Using MACE-MPA-0+D3(BJ) in MACE 0.3.16, we computed the maximum zone-centre phonon frequency without LO shift, density and minimum optical phonon frequency of 6 crystals of space group C2. The table summarizes these results.

| crystal | max. phonon at Γ, no LO shift (cm⁻¹) | density (g/cm³) | min. optical phonon at Γ (cm⁻¹) |
|---|---|---|---|
| InCuP2O6 | 1006 | 4.223 | −77.74 |
| LaAlSi2O7 | 961 | 4.346 | 93.18 |
| Hf2CO6 | 960 | 6.565 | 68.19 |
| InAuP2O6 | 1017 | 5.337 | −71.24 |
| KCuH2O2 | 3512 | 2.650 | −72.55 |
| InAgP2O6 | 967 | 4.558 | −56.95 |

At 93.18 cm⁻¹, LaAlSi2O7 shows the highest minimum optical phonon frequency of the set. InCuP2O6 shows the lowest, with −77.74 cm⁻¹. We observe an inverse trend between the maximum zone-centre phonon frequency without LO shift and the minimum optical phonon frequency. Exceptions may occur. LaAlSi2O7 and Hf2CO6 form an exception. LaAlSi2O7 leads in maximum zone-centre phonon frequency without LO shift, with 961 cm⁻¹ against 960 cm⁻¹. Its minimum optical phonon frequency is higher nonetheless, with 93.18 cm⁻¹ against 68.19 cm⁻¹. The maximum zone-centre phonon frequency without LO shift barely separates Hf2CO6 (960 cm⁻¹) from InAgP2O6 (967 cm⁻¹). The minimum optical phonon frequency does, with 68.19 cm⁻¹ against −56.95 cm⁻¹. Moving one element down its group gives InCuP2O6 −77.74 cm⁻¹, InAgP2O6 −56.95 cm⁻¹, InAuP2O6 −71.24 cm⁻¹. The minimum optical phonon frequency is not monotonic along this series.

In the table, imaginary phonon frequencies are listed as negative values. Their presence shows that the structure is unstable as given. Whether every crystal here can be made is not settled by such calculations. Some of them are known only on paper.